The electron affinity and band gap of films with (110) faces

Calculated values of the electron affinity and band gap are given below for 7 films with (110) faces. They were obtained with rSCAN, using VASP. The structures used here had previously been relaxed with PBE.

```
crystal         crystal structure                     film  electron affinity (eV)  band gap (eV)
LiBO2(110)                  I-42d                    4.5 Å                    0.76          5.802
C(110)                    diamond          8.8 Å, H-capped                    0.73          2.501
AgGaS2(110)                 I-42d                    6.1 Å                    4.08          2.224
CdS(110)              zinc blende                    6.3 Å                    4.12          2.094
PbSe(110)               rock salt                    4.4 Å                    3.24          1.812
GaSb(110)             zinc blende                   13.2 Å                    4.16          0.592
Al5Sb2As3(110)                  –  10 Å, Sb at the surface                    4.49          0.528
```

The band gap and the electron affinity are broadly related in the opposite sense, a larger band gap usually going with a smaller electron affinity. Comparison of LiBO2(110) with C(110) shows a departure from this pattern. The band gap of LiBO2(110) is larger (5.802 eV compared with 2.501 eV), whereas its electron affinity is larger (0.76 eV compared with 0.73 eV). At one end of the range lies LiBO2(110), with a band gap of 5.802 eV, and at the other end lies Al5Sb2As3(110), with a band gap of 0.528 eV.